Calculated values of degree of spin polarisation near the Fermi level, maximum atomic spin moment and density of states near the Fermi level for crystals that contain manganese

For 16 crystals that contain manganese, the following table gives the degree of spin polarisation near the Fermi level, maximum atomic spin moment and density of states near the Fermi level. These values come from calculations with optB88-vdW, carried out in VASP 6.6.1. Before these calculations, the crystal structures had been relaxed with a different method, namely PBEsol. The mean atomic mass requires no calculation of the crystal at all, since it follows from the formula.

```
crystal              mean atomic mass (u)  degree of spin polarisation (%)  max. spin moment of an atom (μB)  DOS within 0.2 eV of the Fermi level (states/eV per atom)
VMnB2 (Amm2)                           32                               33                               1.3                                                       0.70
Mn3AlN (Pm-3m)                         41                               25                               0.9                                                       0.64
MnSi (P6_3/mmc)                        42                                7                               2.0                                                       0.98
MnSi (P2_13)                           42                               40                               1.0                                                       0.68
MnSi (NiAs type)                       42                                6                               0.1                                                       0.96
MnSi (zinc blende)                     42                               17                               2.5                                                       0.63
MnAl2Co (P4/mmm)                       42                               62                               1.5                                                       0.65
Mn2SiGe (P2_1)                         53                               46                               1.1                                                       0.68
ScMnCo (Imma)                          53                                9                               0.9                                                       0.93
TaMnB2 (Amm2)                          64                               35                               1.7                                                       0.56
MnFeNi4Pd2 (P4/mmm)                    70                               40                               3.4                                                       0.74
MnFe2Co5Pt2 (P4mm)                     85                               17                               2.7                                                       1.00
TiMnSi2Pb2 (C2/m)                      96                               25                               3.5                                                       0.71
Mn2Ni3Pt3 (P4mm)                      109                               16                               3.4                                                       1.01
HfMnSi2Pb2 (C2/m)                     117                               29                               3.5                                                       0.64
BaNbMnBi2 (I-4m2)                     141                               42                               3.1                                                       0.52
```

The table suggests that the mean atomic mass follows the maximum atomic spin moment in the same direction, so that a larger maximum atomic spin moment generally goes along with a higher mean atomic mass. Compare VMnB2 with MnSi (NiAs type): VMnB2 has the larger maximum atomic spin moment, 1.3 μB against 0.1 μB, while its mean atomic mass of 32 u is lower than the 42 u of MnSi (NiAs type). Likewise, MnSi (P6_3/mmc) has a larger maximum atomic spin moment than Mn2SiGe, at 2.0 μB compared with 1.1 μB, and yet the mean atomic mass of MnSi (P6_3/mmc) (42 u) is lower than that of Mn2SiGe (53 u).